### Computed values for point defects in crystals that contain niobium: maximum shift of a host atom, outward shift of the neighbours and defect formation energy

What follows is a table of 9 point defects in crystals that contain niobium. The maximum shift of a host atom, outward shift of the neighbours and defect formation energy given for each were calculated in SevenNet 0.13.0 with SevenNet-l3i5.

| crystal | crystal structure | defect | max. shift of a host atom (Å) | mean outward shift of neighbours (Å) | defect formation energy (eV) |
|---|---|---|---|---|---|
| NbAlO4 | Cmmm | Al vacancy, +2% biaxial strain in the (001) plane, cell of 23 atoms | 0.43 | 0.28 | 11.078 |
| Lu4NbAlO10 | Cc | O vacancy (site 4 of 10), cell of 31 atoms | 0.41 | −0.05 | 6.148 |
| TiTaNbC3 | Pm | Ti vacancy (site 2 of 2), cell of 23 atoms | 0.08 | 0.08 | 6.070 |
| YNbO4 | P2/c | O vacancy (3-fold site), cell of 23 atoms | 0.15 | 0.14 | 5.928 |
| TaNbCN | P-6 | Nb vacancy (6-fold site), cell of 35 atoms | 0.11 | 0.08 | 4.867 |
| TaNbC2 | R-3m | Ta vacancy, cell of 27 atoms | 0.09 | 0.08 | 4.066 |
| TaNbN2 | Imm2 | N vacancy, cell of 31 atoms | 0.05 | 0.03 | 3.706 |
| TiNb2Al9 | C2/m | Ti-on-Nb antisite, cell of 24 atoms | 0.03 | −0.01 | 0.002 |
| Nb3Ir | Pm-3n | Nb-on-Ir antisite, cell of 32 atoms | 0.03 | 0.03 | −0.208 |

The defect formation energy of the O vacancy in Lu4NbAlO10 (6.148 eV) is close to that of the Ti vacancy in TiTaNbC3 (6.070 eV). Their maximum shift of a host atom, however, differs clearly, 0.41 Å against 0.08 Å. On the whole, the maximum shift of a host atom is larger where the defect formation energy is higher. This is a tendency, not a strict law.

Exceptions exist, and the Ti vacancy in TiTaNbC3 and the Nb vacancy in TaNbCN provide one. Although the Ti vacancy in TiTaNbC3 has the higher defect formation energy of the two, 6.070 eV against 4.867 eV, its maximum shift of a host atom of 0.08 Å is smaller than that of the Nb vacancy in TaNbCN, 0.11 Å. Averaged over the 3 crystals that contain oxygen, the maximum shift of a host atom comes to 0.33 Å, compared with 0.07 Å for the rest. The defects are neutral, and their energies are for atoms exchanged with the pure elements.